**Calculated density of states near the Fermi level and Fermi velocity for crystals of three elements**

Calculated data: density of states near the Fermi level and Fermi velocity of 7 crystals of three elements. Method: revPBE. Program: Elk 10.4.9. Structures were relaxed with PBEsol before these calculations. The mean atomic mass is given for reference. It follows directly from the formula.

```
crystal     structure  mean atomic mass (u)  DOS within 0.2 eV of the Fermi level (states/eV per atom)  mean Fermi velocity (×10⁵ m/s)
MgCuBi   half-Heusler                  98.9                                                      0.191                           7.696
InAgSe2          R-3m                  95.2                                                      0.313                           4.431
Ti2CuRu        P4/mmm                  65.1                                                      0.943                           2.716
Al2CuRu        P4/mmm                  54.6                                                      0.302                           6.497
NiMoP2          P-3m1                  54.1                                                      0.268                           4.707
AlSbP2          P-4m2                  52.7                                                      0.355                           5.041
CoNiB2           Amm2                  34.8                                                      0.512                           3.381
```

- The density of states near the Fermi level mostly runs against the Fermi velocity. A higher Fermi velocity tends to mean a lower density of states near the Fermi level.
- An example that breaks the trend is Al2CuRu, whose Fermi velocity of 6.497 ×10⁵ m/s is higher than the 4.707 ×10⁵ m/s of NiMoP2, but whose density of states near the Fermi level of 0.302 states/eV per atom is higher than the 0.268 states/eV per atom of NiMoP2.
- Ti2CuRu has the highest density of states near the Fermi level in the table, 0.943 states/eV per atom. MgCuBi has the lowest density of states near the Fermi level, 0.191 states/eV per atom.